Calculations with WC in SIESTA 5.4.2 give the band gap, ionisation energy and electron affinity of the 10 films with (010) faces shown in the table. All structures had been relaxed with PBE before these calculations were made.

| crystal | crystal structure | film | band gap (eV) | ionisation energy (eV) | electron affinity (eV) |
|---|---|---|---|---|---|
| SiGeO4(010) | Pc | 21.4 Å | 2.8 | 7.88 | 5.04 |
| CsPbI3(010) | Pnma | 7.3 Å | 2.7 | 5.97 | 3.23 |
| ZrGeO4(010) | P2_1/m | 7.4 Å | 3.2 | 7.02 | 3.83 |
| LaSi(010) | Pnma | 4.0 Å | 0.2 | 2.17 | 1.95 |
| SiGe5(010) | Imm2 | 6.1 Å, H-capped | 1.3 | 4.66 | 3.36 |
| Mg2ZnCdO4(010) | Cm | 6.7 Å | 1.8 | 5.56 | 3.75 |
| Al2Ga2AsP3(010) | Cm | 3.9 Å | 2.0 | 5.65 | 3.65 |
| La2YSc3In3N9(010) | – | 7 Å, La at the surface | 1.1 | 3.24 | 2.14 |
| HfTiO4(010) | P2_1/m | 5.5 Å | 3.6 | 7.23 | 3.67 |
| Si2Sn(010) | Imm2 | 18.6 Å, H-capped | 0.4 | 4.37 | 3.92 |

The band gap is largest for HfTiO4(010) and smallest for LaSi(010), at 3.6 eV and 0.2 eV respectively. The band gap and the ionisation energy tend to rise together: where the band gap is larger, the ionisation energy is usually higher too. Compare ZrGeO4(010) and SiGeO4(010): the band gap is 3.2 eV for ZrGeO4(010) and 2.8 eV for SiGeO4(010), so ZrGeO4(010) has the larger band gap. Its ionisation energy, however, is lower: 7.02 eV against 7.88 eV.